Using VASP with rSCAN, we calculated the band gaps of 8 crystals that contain oxygen. The table summarises these values. Before these calculations, the structures were relaxed with a different method, r2SCAN. The mean atomic mass follows from the formula and does not depend on the calculations.

| crystal | structure | mean atomic mass (u) | band gap (eV) |
|---|---|---|---|
| SrHfAl2O6 | P4/mmm | 41.6 | 2.6 |
| Ba2SrTi3O9 | Cmmm | 43.3 | 2.1 |
| SrAl2PbO6 | P4/mmm | 44.5 | 0.0 |
| VW3O8 | Cmmm | 60.9 | 0.0 |
| BaFe2SnO6 | P4/mmm | 46.4 | 0.0 |
| Al2SiO5 | C2/c | 20.3 | 6.8 |
| TaNb3O8 | Pmmm | 49.0 | 0.0 |
| SiGeO4 | P6_3mc | 27.5 | 5.1 |

There is a general tendency for the band gap to be smaller in crystals whose mean atomic mass is higher.